# Tabulated volume per atom and formation energy of crystals that contain tantalum

For 9 crystals that contain tantalum, the volume per atom and formation energy were calculated with PBE in CP2K. The results are given in the following table.

| crystal | structure | volume per atom (Å³) | formation energy (eV/atom) |
|---|---|---|---|
| Hf4TaN5 | I4/mmm | 11.333 | −1.7095 |
| ScTaO4 | Cmmm | 12.017 | −3.2038 |
| HfTaO4 | P2_1/c | 12.187 | −3.0620 |
| TaNiSi2 | Pmn2_1 | 13.372 | −0.3139 |
| SrTa2PbO6 | P4/mmm | 13.390 | −2.5229 |
| TaNb3As2N2 | Pmm2 | 14.406 | −0.5862 |
| TaSiGe | Cm | 15.686 | −0.2395 |
| TaGe2 | P6_222 | 16.547 | −0.1793 |
| TaNb3As2P2 | Cm | 16.858 | −0.8282 |

The data indicate that formation energy and volume per atom tend to increase together. A higher formation energy is mostly accompanied by a larger volume per atom. One exception is Hf4TaN5, compared with HfTaO4. Although the formation energy of Hf4TaN5 is higher (−1.7095 eV/atom against −3.0620 eV/atom), its volume per atom (11.333 Å³) is smaller than that of HfTaO4 (12.187 Å³). The results for TaNiSi2 and TaNb3As2P2 do not follow the tendency either. TaNiSi2 shows the higher formation energy of the two (−0.3139 eV/atom compared with −0.8282 eV/atom), whereas its volume per atom, at 13.372 Å³, is smaller than the value of 16.858 Å³ obtained for TaNb3As2P2. The highest formation energy in the table belongs to TaGe2 (−0.1793 eV/atom). The lowest belongs to ScTaO4 (−3.2038 eV/atom).